# Lattice thermal conductivity at 300 K and static permittivity of crystals with the spinel structure that contain oxygen from calculation

Listed below are 10 crystals with the spinel structure that contain oxygen with their lattice thermal conductivity at 300 K and static permittivity, all calculated with PBEsol in VASP.

```json
[
  {"crystal": "Na2MoO4", "lattice thermal conductivity at 300 K (W/(m K))": 2, "static relative permittivity": 6.34},
  {"crystal": "K2MoO4", "lattice thermal conductivity at 300 K (W/(m K))": 1, "static relative permittivity": 6.41},
  {"crystal": "Mg2SiO4", "lattice thermal conductivity at 300 K (W/(m K))": 31, "static relative permittivity": 7.79},
  {"crystal": "Mg2GeO4", "lattice thermal conductivity at 300 K (W/(m K))": 32, "static relative permittivity": 8.41},
  {"crystal": "Mg2SnO4", "lattice thermal conductivity at 300 K (W/(m K))": 25, "static relative permittivity": 9.75},
  {"crystal": "Mg2TiO4", "lattice thermal conductivity at 300 K (W/(m K))": 25, "static relative permittivity": 9.77},
  {"crystal": "MgGa2O4", "lattice thermal conductivity at 300 K (W/(m K))": 21, "static relative permittivity": 10.12},
  {"crystal": "Li2MoO4", "lattice thermal conductivity at 300 K (W/(m K))": 2, "static relative permittivity": 10.83},
  {"crystal": "ZnGa2O4", "lattice thermal conductivity at 300 K (W/(m K))": 22, "static relative permittivity": 11.06},
  {"crystal": "Zn2SiO4", "lattice thermal conductivity at 300 K (W/(m K))": 9, "static relative permittivity": 11.85}
]
```

Between static permittivity and lattice thermal conductivity at 300 K, the table shows no evident link. At 32 W/(m K), the lattice thermal conductivity at 300 K of Mg2GeO4 is the highest listed. K2MoO4 sits at the other end with 1 W/(m K). Mean lattice thermal conductivity at 300 K: 2 W/(m K) for the 3 crystals that contain molybdenum, 24 W/(m K) for the others.